Listed here are formation energy and shear modulus for 8 crystals that contain silicon. The values were obtained from calculations with MACE-MPA-0 in MACE.

```
crystal	structure	formation energy (eV/atom)	shear modulus (GPa)
HfSi2GeO8	P2_1	-2.78	18
SiGeSn2O8	Imm2	-1.97	94
SiGeSn2O8	Pm	-1.96	109
Si2SnN4	Pm	-0.61	66
HfNiSiGe	Pmn2_1	-0.43	24
SrSi2	I4_1/amd	-0.36	32
CoNiSiGe	P2_1	-0.36	72
CoNiSi2Ge2	R-3m	-0.29	50
```

Across the table, the formation energy shows no clear dependence on the shear modulus.